The table lists 15 crystals of space group P-43m together with their Poisson's ratio and density, as calculated with PBEsol in VASP.

```
crystal	Poisson's ratio	density (g/cm³)
SiC7	0.130	3.417
Li4Zn4SbP3	0.206	4.207
Si4Ge3Sn	0.225	4.121
GaAl3N4	0.256	4.011
Na7LiSe4	0.265	2.681
MgBe3Te4	0.285	4.703
Na5Li3Te4	0.298	3.133
Nb4Fe3RuSb4	0.307	8.880
Zn3HgTe4	0.314	6.385
Ti4Pt4SiGe3	0.327	9.854
Ti4Pt4Sn3Pb	0.329	10.801
Zn3CuS4	0.360	4.322
LuSc3N4	0.366	5.144
Hg4SeS3	0.380	7.695
Hg4Te3S	0.384	7.847
```

The density ranges from 2.681 g/cm³ for Na7LiSe4 up to 10.801 g/cm³ for Ti4Pt4Sn3Pb. On the whole, the Poisson's ratio follows the density upward, although some crystals may not fit the trend. Li4Zn4SbP3 and Na5Li3Te4 go against this. The density of Li4Zn4SbP3 is higher (4.207 g/cm³ versus 3.133 g/cm³), but its Poisson's ratio, 0.206, is lower than the 0.298 of Na5Li3Te4. For the 3 crystals that contain lithium, the density comes to 3.340 g/cm³ on average, against 6.432 g/cm³ for the remaining ones.